### Calculated density, band gap and mean nearest-neighbour distance for crystals that contain sulfur

Here we look at 12 crystals that contain sulfur. For each one, the table gives the density, band gap and mean nearest-neighbour distance, calculated with PBEsol using Quantum ESPRESSO.

| crystal | density (g/cm³) | band gap (eV) | mean nearest-neighbour distance (Å) |
|---|---|---|---|
| Hg4Te2SeS (Pm) | 7.897 | 0.000 | 2.65 |
| ScP2S4I (P4/mmm) | 3.143 | 0.000 | 2.40 |
| BaMgS2 (P4/mmm) | 3.579 | 0.799 | 2.96 |
| ScP2S4Br (P4/mmm) | 2.849 | 0.000 | 2.38 |
| Hg7Se2S5 (I-4m2) | 7.731 | 0.000 | 2.57 |
| ZrHfS4 (P4/nbm) | 5.527 | 0.725 | 2.50 |
| LaScS3 (P3m1) | 4.170 | 1.796 | 2.64 |
| WTeS (F-43m) | 8.700 | 0.000 | 2.52 |
| ScP2S4Cl (P4/mmm) | 2.543 | 0.000 | 2.35 |
| Mg3Be2Se4S (I-4m2) | 3.408 | 2.617 | 2.38 |
| La4SeSO4 (P2/m) | 6.154 | 2.627 | 2.52 |
| Na2SnAs2S6 (P-3) | 3.428 | 0.898 | 2.44 |

Of all the crystals in the table, BaMgS2 has the largest mean nearest-neighbour distance, at 2.96 Å, and ScP2S4Cl has the smallest mean nearest-neighbour distance, at 2.35 Å. There is a tendency in the table: where the mean nearest-neighbour distance is larger, the density is usually higher as well. It is a tendency, not a strict law, so some crystals may not follow it. BaMgS2 does not follow this pattern. Its mean nearest-neighbour distance of 2.96 Å is larger than the 2.52 Å of WTeS, yet its density, 3.579 g/cm³, is lower than that of WTeS (8.700 g/cm³). ZrHfS4 and WTeS have nearly the same mean nearest-neighbour distance, 2.50 Å and 2.52 Å, but their density differs clearly: 5.527 g/cm³ against 8.700 g/cm³. Consider the series ScP2S4Cl 2.35 Å, ScP2S4Br 2.38 Å, ScP2S4I 2.40 Å. Only one element changes here, each time to the next one down the same group, and the mean nearest-neighbour distance goes up at each step.